## Electron affinity and ionisation energy across single layers

The table lists the electron affinity and ionisation energy of 11 single layers, all calculated with PBEsol+D3(BJ) in VASP.

| crystal | electron affinity (eV) | ionisation energy (eV) |
|---|---|---|
| Cs2O | 1.065 | 2.03 |
| LiHO | 1.088 | 5.06 |
| Na2O | 1.520 | 2.49 |
| CaCl2 | 2.501 | 8.23 |
| AlSe | 3.537 | 5.13 |
| AlInSe2 | 3.746 | 5.30 |
| AlGaIn2Se4 | 3.778 | 5.35 |
| GaInSe2 | 3.973 | 5.36 |
| Bi2Se3 | 4.970 | 5.89 |
| SiS2 | 5.011 | 6.29 |
| GeSn2Se6 | 5.393 | 5.70 |

The ionisation energy spans from 2.03 eV for Cs2O to 8.23 eV for CaCl2. The electron affinity and the ionisation energy tend to move together. Where the electron affinity is larger, the ionisation energy is mostly higher too. GaInSe2 and CaCl2 go against this tendency. GaInSe2 has the larger electron affinity (3.973 eV against 2.501 eV), yet its ionisation energy, 5.36 eV, is lower than that of CaCl2, 8.23 eV. The mean ionisation energy is 3.19 eV for the 3 crystals that contain oxygen and 5.91 eV for the remaining ones.